We calculated the basal-plane product of resistivity and mean free path and density of states near the Fermi level of 9 crystals of three elements with PBEsol. The calculations were run in VASP, and the results are collected in the table below.

| crystal | structure | basal-plane product of resistivity and mean free path (×10⁻¹⁶ Ω m²) | DOS within 0.2 eV of the Fermi level (states/eV per atom) |
|---|---|---|---|
| Co2NiIr | P3m1 | 5.8 | 1.30 |
| Rh2WMo | P4/mmm | 7.0 | 0.48 |
| TaSiB2 | R-3m | 7.8 | 0.50 |
| Ti3Cu2Mo | P4/mmm | 8.0 | 1.17 |
| Ti2Ru3Mo | P4/mmm | 8.6 | 0.64 |
| WMoB | P3m1 | 12.3 | 0.40 |
| Hf3C2N | P-3m1 | 13.2 | 0.16 |
| VWGe4 | P4/mmm | 14.0 | 0.38 |
| Sc3Sb2S | P-3m1 | 18.6 | 0.35 |

As a rule, crystals with a higher density of states near the Fermi level have a smaller basal-plane product of resistivity and mean free path, though the tendency is not strict. Compare Ti3Cu2Mo with Rh2WMo: the density of states near the Fermi level of Ti3Cu2Mo is higher (1.17 states/eV per atom against 0.48 states/eV per atom), while its basal-plane product of resistivity and mean free path is larger (8.0 ×10⁻¹⁶ Ω m² against 7.0 ×10⁻¹⁶ Ω m²). This runs against the tendency. Of the crystals listed, Sc3Sb2S has the largest basal-plane product of resistivity and mean free path, at 18.6 ×10⁻¹⁶ Ω m², and Co2NiIr has the smallest basal-plane product of resistivity and mean free path, at 5.8 ×10⁻¹⁶ Ω m².